**The volume per atom, density and formation energy of crystals of space group Pmn2_1**

Calculations with rev-vdW-DF2 in VASP 6.6.1 have given us the volume per atom, density and formation energy of 21 crystals of space group Pmn2_1, which are set out in the table below. The column for mean atomic mass is derived from the formulas alone and required no calculation.

```
crystal    mean atomic mass (u)  volume per atom (Å³)  density (g/cm³)  formation energy (eV/atom)
GeSnTe2                     112                  30.0              6.2                     -0.1620
Sn2AsBr                      98                  29.3              5.6                     -0.4201
CdSe4S                       77                  31.7              4.0                      0.0296
SiAs2C                       47                  17.4              4.5                      0.5528
Zr2TeS3                      68                  24.6              4.6                     -1.3354
SnPbTe2                     145                  33.6              7.2                     -0.3498
Ga2NCl                       47                  17.8              4.4                     -0.4354
ReMoTe2S2                   100                  21.5              7.7                     -0.3910
HgSnTeS                     120                  30.7              6.5                     -0.1342
CaSe4S                       65                  33.2              3.2                     -0.4329
ZnPbTe2                     132                  33.6              6.5                     -0.2337
WSnS4                        72                  21.5              5.5                     -0.5349
Sn2PF                        72                  24.0              5.0                     -0.8420
ZrWSe4                       98                  22.5              7.3                     -0.7683
CdPbTe2                     144                  34.0              7.0                     -0.2340
NiCuAgSn                     87                  15.1              9.6                     -0.0081
Sn2AsF                       83                  25.4              5.4                     -0.8290
Sn2TeSe                     111                  29.8              6.2                     -0.3662
SnS                          75                  24.8              5.1                     -0.5637
Ga2PCl                       51                  22.8              3.7                     -0.4320
PbSe4S                       93                  26.2              5.9                     -0.0018
```

The density ranges from 3.2 g/cm³ for CaSe4S up to 9.6 g/cm³ for NiCuAgSn. In most cases, the crystals whose density is higher are also those whose mean atomic mass is higher. The comparison between NiCuAgSn and GeSnTe2 runs the other way. Although the density of NiCuAgSn is higher, at 9.6 g/cm³ against 6.2 g/cm³, its mean atomic mass is lower, at 87 u against 112 u. Although the atoms of GeSnTe2 are heavier, it is the less dense of the two because they take up more room, with a volume per atom of 30.0 Å³ against 15.1 Å³ for NiCuAgSn. Since density is the mean atomic mass divided by the volume per atom, the larger volume accounts for the result. Another pair that departs from the tendency is ReMoTe2S2 and ZnPbTe2. Although the density of ReMoTe2S2 is higher, at 7.7 g/cm³ compared with 6.5 g/cm³, its mean atomic mass is lower, with 100 u against 132 u for ZnPbTe2. The comparison between ZnPbTe2 and ReMoTe2S2 is decided by the space each atom occupies. The atoms of ZnPbTe2 are heavier, but with a volume per atom of 33.6 Å³ against 21.5 Å³ they are spread out enough that ZnPbTe2 ends up the less dense crystal, since density is the mean atomic mass divided by the volume per atom. SnPbTe2 and ZrWSe4 have almost the same density (7.2 g/cm³ and 7.3 g/cm³), yet their mean atomic mass differs clearly, at 145 u and 98 u.